Computed net spin moment per atom, energy above the bulk, density of states near the Fermi level and mean nearest-neighbour distance across sheets that contain iron

The net spin moment per atom, energy above the bulk, density of states near the Fermi level and mean nearest-neighbour distance of 9 sheets that contain iron follow, all computed in VASP with rev-vdW-DF2.

```
crystal           form  net moment per atom (μB)  energy above the bulk (J/m²)  DOS within 0.2 eV of the Fermi level (states/eV per atom)  mean nearest-neighbour distance (Å)
Ga2FeS4   single layer                      0.54                           0.3                                                      0.607                                2.287
Fe2PCl        2 layers                      1.07                           0.4                                                      0.676                                2.317
MnFeSe2       2 layers                      0.60                           0.4                                                      0.877                                2.356
Fe2PBr    single layer                      1.23                           0.5                                                      0.689                                2.361
FeCl2         3 layers                      1.33                           0.2                                                      0.803                                2.450
VFe2Se4       2 layers                      0.89                           0.4                                                      0.678                                2.457
FeBr2         5 layers                      1.33                           0.3                                                      0.939                                2.602
FeBi2Se4  single layer                      0.57                           0.3                                                      0.525                                2.765
FeI2      single layer                      1.33                           0.2                                                      1.105                                2.803
```

A higher density of states near the Fermi level mostly goes with a larger net spin moment per atom. Compare MnFeSe2 with Fe2PCl: the density of states near the Fermi level of MnFeSe2 is higher at 0.877 states/eV per atom (against 0.676 states/eV per atom), but its net spin moment per atom of 0.60 μB is smaller than the 1.07 μB of Fe2PCl. The net spin moment per atom of Fe2PBr, 1.23 μB, differs clearly from that of VFe2Se4, 0.89 μB, although their densities of states near the Fermi level are close (0.689 states/eV per atom and 0.678 states/eV per atom).